Crystals that contain phosphorus: mean nearest-neighbour distances from calculation

For 10 crystals that contain phosphorus, the mean nearest-neighbour distances were calculated with PBE in SIESTA, and the table gathers the results. The mean atomic mass column is read off the formula, not computed in the runs.

| crystal | structure | mean atomic mass (u) | mean nearest-neighbour distance (Å) |
|---|---|---|---|
| TaNb3P4 | Cm | 73 | 2.5436 |
| Ti2PBr | P-6m2 | 52 | 2.5512 |
| HfGaP2F | P-6m2 | 66 | 2.3679 |
| In4BAs4P | I4mm | 80 | 2.5252 |
| Ga4AsPN2 | Pmm2 | 52 | 2.1596 |
| La2Be3P4 | P-6m2 | 48 | 2.3025 |
| Ga2In2As3P | Pmm2 | 78 | 2.5324 |
| Rb2Cd8As3P3 | P2/m | 87 | 2.7684 |
| Sr2Tl2PN | Pmmm | 105 | 2.6395 |
| MoP2 | C2/m | 53 | 2.4063 |

Crystals with a higher mean atomic mass tend to have a larger mean nearest-neighbour distance as well. One pair that goes against it is In4BAs4P and Ti2PBr. Although In4BAs4P has the higher mean atomic mass, 80 u compared with 52 u, its mean nearest-neighbour distance of 2.5252 Å is smaller than the 2.5512 Å of Ti2PBr.